Below are 6 sheets that contain tungsten with their band gap, electron affinity and mean nearest-neighbour distance, as calculated using the unnamed code with r2SCAN+rVV10.

\begin{tabular}{lrrrr}
\hline
crystal & form & band gap (eV) & electron affinity (eV) & mean nearest-neighbour distance (Å) \\
\hline
WTe2 & single layer & 1.18 & 3.7 & 2.721 \\
WMoTe4 & 3 layers & 1.15 & 3.8 & 2.720 \\
WMoSe4 & single layer & 1.61 & 3.9 & 2.526 \\
WS2 & turned 180°, S over S & 1.74 & 4.0 & 2.406 \\
Ag2WSe4 & single layer & 1.32 & 4.0 & 2.437 \\
ZnWO4 & 3 layers & 3.60 & 4.3 & 1.842 \\
\hline
\end{tabular}

The largest electron affinity in the table belongs to ZnWO4 (4.3 eV), the smallest to WTe2 (3.7 eV). As a general tendency, a larger mean nearest-neighbour distance goes with a smaller electron affinity in this table.